## Table of volume per atom and density for crystals of space group Pmn2_1

We calculated the volume per atom and density of 18 crystals of space group Pmn2_1. The method was PET-MAD-S 1.6+D3(BJ), and the program was UPET. The results are in the table. The mean atomic mass was not a result of the calculations. It followed from the formula.

```json
[
  {"crystal": "NbIrS", "volume per atom (Å³)": 17.883, "mean atomic mass (u)": 106, "density (g/cm³)": 9.82},
  {"crystal": "TaIrTe4", "volume per atom (Å³)": 26.389, "mean atomic mass (u)": 147, "density (g/cm³)": 9.27},
  {"crystal": "MgTa2O6", "volume per atom (Å³)": 11.647, "mean atomic mass (u)": 54, "density (g/cm³)": 7.64},
  {"crystal": "ZnCdO2", "volume per atom (Å³)": 13.480, "mean atomic mass (u)": 52, "density (g/cm³)": 6.46},
  {"crystal": "CdHgS2", "volume per atom (Å³)": 25.375, "mean atomic mass (u)": 94, "density (g/cm³)": 6.17},
  {"crystal": "Sb4Te3Se3", "volume per atom (Å³)": 30.566, "mean atomic mass (u)": 111, "density (g/cm³)": 6.01},
  {"crystal": "SnO", "volume per atom (Å³)": 19.298, "mean atomic mass (u)": 67, "density (g/cm³)": 5.80},
  {"crystal": "ZnCdTe2", "volume per atom (Å³)": 31.079, "mean atomic mass (u)": 108, "density (g/cm³)": 5.78},
  {"crystal": "Cd2TeSe", "volume per atom (Å³)": 31.337, "mean atomic mass (u)": 108, "density (g/cm³)": 5.71},
  {"crystal": "Mo2SeS3", "volume per atom (Å³)": 18.609, "mean atomic mass (u)": 61, "density (g/cm³)": 5.46},
  {"crystal": "Sb4Se3S3", "volume per atom (Å³)": 26.269, "mean atomic mass (u)": 82, "density (g/cm³)": 5.18},
  {"crystal": "GaInAsP", "volume per atom (Å³)": 23.859, "mean atomic mass (u)": 73, "density (g/cm³)": 5.05},
  {"crystal": "AlInSbAs", "volume per atom (Å³)": 28.398, "mean atomic mass (u)": 85, "density (g/cm³)": 4.95},
  {"crystal": "GaAlAs2", "volume per atom (Å³)": 22.543, "mean atomic mass (u)": 62, "density (g/cm³)": 4.54},
  {"crystal": "Cu3PS4", "volume per atom (Å³)": 16.842, "mean atomic mass (u)": 44, "density (g/cm³)": 4.31},
  {"crystal": "ScVSi2", "volume per atom (Å³)": 14.937, "mean atomic mass (u)": 38, "density (g/cm³)": 4.23},
  {"crystal": "NbVO5", "volume per atom (Å³)": 13.040, "mean atomic mass (u)": 32, "density (g/cm³)": 4.07},
  {"crystal": "AlBN2", "volume per atom (Å³)": 7.929, "mean atomic mass (u)": 16, "density (g/cm³)": 3.45}
]
```

Volume per atom and mean atomic mass tended to rise together. A larger volume per atom usually came with a higher mean atomic mass. An exception appeared with GaInAsP. Its volume per atom of 23.859 Å³ exceeded the 17.883 Å³ of NbIrS. Its mean atomic mass of 73 u was nonetheless lower than that of NbIrS, which was 106 u. Likewise, ScVSi2 did not follow the pattern when set against MgTa2O6. Its volume per atom was larger: 14.937 Å³ compared with 11.647 Å³. Its mean atomic mass was nevertheless lower: 38 u compared with 54 u. The volume per atom was largest for Cd2TeSe (31.337 Å³) and smallest for AlBN2 (7.929 Å³). Among the crystals that contain tellurium, 4 in all, the volume per atom averaged 29.843 Å³. The remaining crystals averaged 18.579 Å³. The volume per atom was almost equal for TaIrTe4 (26.389 Å³) and Sb4Se3S3 (26.269 Å³). The mean atomic mass was not: 147 u and 82 u.